# Data on effective electron mass, refractive index and shear modulus for crystals that contain nitrogen

This table gives the effective electron mass, refractive index and shear modulus of 7 crystals that contain nitrogen. Every value was computed with PBEsol using Quantum ESPRESSO 7.5.

| crystal | structure | electron mass (mₑ) | long-wavelength refractive index | shear modulus (GPa) |
|---|---|---|---|---|
| CaCN2 | R-3m | 0.604 | 1.86 | 19.6 |
| Ca2CdC3N6 | C2/m | 0.962 | 1.95 | 20.2 |
| Ti2CN4 | P-3m1 | 1.176 | 3.22 | 27.7 |
| YScN2 | P3m1 | 0.693 | 2.68 | 50.8 |
| MgSiN2 | I-42d | 0.419 | 2.13 | 96.0 |
| GaAlN2 | P-4m2 | 0.251 | 2.28 | 111.4 |
| AlIn2Si3C3N3 | P31m | 0.283 | 2.60 | 113.2 |

In general, a higher shear modulus goes with a smaller effective electron mass in this table. For Ti2CN4 (shear modulus 27.7 GPa, effective electron mass 1.176 mₑ) and CaCN2 (shear modulus 19.6 GPa, effective electron mass 0.604 mₑ), the tendency fails: the higher shear modulus belongs to Ti2CN4, yet its effective electron mass is larger. The 4 crystals that contain carbon have a mean shear modulus of 45.2 GPa, the others one of 86.1 GPa.